Using SevenNet-l3i5+D3(BJ) in SevenNet 0.13.0, we calculated the formation energy, density and volume per atom of 8 crystals of space group C2/c, and the results are listed below. Mean atomic mass needs no calculation of the crystal. It is fixed by the formula.

```
crystal    mean atomic mass (u)  formation energy (eV/atom)  density (g/cm³)  volume per atom (Å³)
Ta2O5                     63.13                     -2.8386            8.630                 12.15
YTaO4                     55.64                     -3.3060            7.458                 12.39
Sr2ScBiO6                 52.52                     -2.5417            6.206                 14.05
Sr2ScTaO6                 49.71                     -3.2989            6.247                 13.21
ScTaO4                    48.32                     -3.1896            7.230                 11.10
Sr2ScNbO6                 40.91                     -3.1729            5.113                 13.29
NaMgBO3                   17.68                     -2.4891            2.961                  9.92
Li2CO3                    12.31                     -1.9564            2.099                  9.74
```

There is a general tendency for the formation energy to be lower in crystals whose density is higher. Exceptions exist. Take Ta2O5: its density, 8.630 g/cm³, is higher than that of Sr2ScTaO6, 6.247 g/cm³. Yet its formation energy, -2.8386 eV/atom, is higher than that of Sr2ScTaO6, -3.2989 eV/atom. Of all entries, Li2CO3 has the highest formation energy at -1.9564 eV/atom, and YTaO4 has the lowest formation energy at -3.3060 eV/atom. The 4 crystals that contain tantalum have a mean formation energy of -3.1583 eV/atom. The rest average -2.5400 eV/atom.